The following entries cover 6 crystals that contain iodine. Their effective electron mass and transverse speed of sound are calculated values, obtained with LDA in the unnamed plane-wave code. The column of mean atomic mass is fixed by the formula of each crystal and is not a computed result.

| crystal | structure | electron mass (mₑ) | mean atomic mass (u) | transverse speed of sound (km/s) |
|---|---|---|---|---|
| Ba2I2O | Ibam | 0.50 | 108.89 | 1.401 |
| Ba4I7Cl | Pm | 0.54 | 122.76 | 1.369 |
| Sr4ICl7 | Pm | 0.56 | 60.46 | 2.038 |
| Pb4ICl7 | Pm | 0.57 | 100.32 | 1.433 |
| Ba4ICl7 | Pm | 0.60 | 77.03 | 1.834 |
| Ba4I5Cl3 | Pm | 0.64 | 107.51 | 1.563 |

Of the crystals listed, Sr4ICl7 has the highest transverse speed of sound, at 2.038 km/s, and Ba4I7Cl the lowest, at 1.369 km/s. Crystals with a higher transverse speed of sound tend to have a lower mean atomic mass, although the relation is not strict. The tendency does not hold for Ba4I5Cl3 and Pb4ICl7. With a transverse speed of sound of 1.563 km/s, Ba4I5Cl3 exceeds Pb4ICl7 (1.433 km/s), while its mean atomic mass of 107.51 u is higher than the 100.32 u of Pb4ICl7.